On the formation energy, band gap and lattice parameter a of crystals of space group F-43m that contain iridium

Calculations with LDA in SIESTA provide the formation energy, band gap and lattice parameter a of the 7 crystals of space group F-43m that contain iridium gathered in the table below.

\begin{tabular}{lrrr}
\hline
crystal & formation energy (eV/atom) & band gap (eV) & a (Å) \\
\hline
BaTiGaIr & 0.063 & 0.0 & 6.67 \\
LiCoIrSi & -0.637 & 0.0 & 5.57 \\
HfTlIrRu & -0.296 & 0.0 & 6.41 \\
HfInIrRu & -0.613 & 0.0 & 6.36 \\
TiZnGaIr & -0.542 & 0.4 & 6.06 \\
SrTiGaIr & -0.219 & 0.4 & 6.49 \\
MgTiGaIr & -0.599 & 1.0 & 6.14 \\
\hline
\end{tabular}

The formation energy broadly follows the lattice parameter a, so that crystals whose lattice parameter a is larger tend to have a formation energy that is higher too. Compare HfInIrRu and TiZnGaIr. Although the lattice parameter a of HfInIrRu is larger (6.36 Å against 6.06 Å), its formation energy (-0.613 eV/atom) is lower than the -0.542 eV/atom of TiZnGaIr. The lattice parameters a range from 5.57 Å for LiCoIrSi up to 6.67 Å for BaTiGaIr.